### Computed density and volume per atom for crystals of space group P3m1

We calculated the density and volume per atom of 10 crystals of space group P3m1 with r2SCAN+rVV10, using the unnamed code, and collected the results in this table.

| crystal | density (g/cm³) | volume per atom (Å³) |
|---|---|---|
| HgPbTe2 | 6.86 | 40.126 |
| InGeBi3Te7 | 7.21 | 32.752 |
| Ga5SbTe7Se2 | 6.30 | 26.748 |
| ZnPbS2 | 5.44 | 25.686 |
| Ga3InSe3S | 4.95 | 24.873 |
| Al2GaSbAs2 | 4.43 | 24.715 |
| WMo3Te6Se2 | 7.93 | 24.338 |
| MoSnSeS3 | 5.05 | 21.358 |
| V2TeSe2S | 5.47 | 21.211 |
| Nb2TeSe | 7.76 | 21.003 |

Knowing the density of a crystal here doesn't tell you much about its volume per atom. The density follows from two numbers: the mean atomic mass and the volume per atom. Divide the first (in u) by the second (in Å³) and multiply by 1.6605 to get g/cm³. Among these, HgPbTe2 has the largest volume per atom (40.126 Å³) and Nb2TeSe has the smallest volume per atom (21.003 Å³).